The table below lists the volume per atom and density of 8 crystals of space group P4/mmm, calculated with PBEsol+D3 in GPAW 26.7.0. Note on the columns: the mean atomic mass is obtained from the formula, not from the calculations.

<table>
<tr><th>crystal</th><th>mean atomic mass (u)</th><th>volume per atom (Å³)</th><th>density (g/cm³)</th></tr>
<tr><td>CuAu</td><td>130.26</td><td>14.03</td><td>15.42</td></tr>
<tr><td>NiPt</td><td>126.89</td><td>12.59</td><td>16.74</td></tr>
<tr><td>CuCl2</td><td>44.82</td><td>23.97</td><td>3.10</td></tr>
<tr><td>CuO</td><td>39.77</td><td>10.69</td><td>6.18</td></tr>
<tr><td>Al2Cu</td><td>39.17</td><td>15.54</td><td>4.19</td></tr>
<tr><td>FeSi2</td><td>37.34</td><td>12.11</td><td>5.12</td></tr>
<tr><td>Al3Cu</td><td>36.12</td><td>14.37</td><td>4.17</td></tr>
<tr><td>MgSi</td><td>26.20</td><td>16.49</td><td>2.64</td></tr>
</table>

At one end of the volume per atom range stands CuCl2 with 23.97 Å³. At the other end stands CuO with 10.69 Å³. Crystals with a higher density tend to have a smaller volume per atom. Compare CuAu and FeSi2: the density is 15.42 g/cm³ for CuAu and 5.12 g/cm³ for FeSi2, so CuAu has the higher density. Its volume per atom, however, is larger: 14.03 Å³ against 12.11 Å³. The mean atomic mass of CuAu is 130.26 u, that of FeSi2 is 37.34 u. This difference outweighs the larger volume per atom of CuAu, and so CuAu is denser than FeSi2. The tendency fails for NiPt and CuO too. Although the density of NiPt, 16.74 g/cm³, is higher than that of CuO, 6.18 g/cm³, the volume per atom of NiPt, 12.59 Å³, is larger than that of CuO, 10.69 Å³. Why is NiPt denser than CuO despite its larger volume per atom? Its atoms are heavier on average (126.89 u against 39.77 u), and density is mean atomic mass over volume per atom.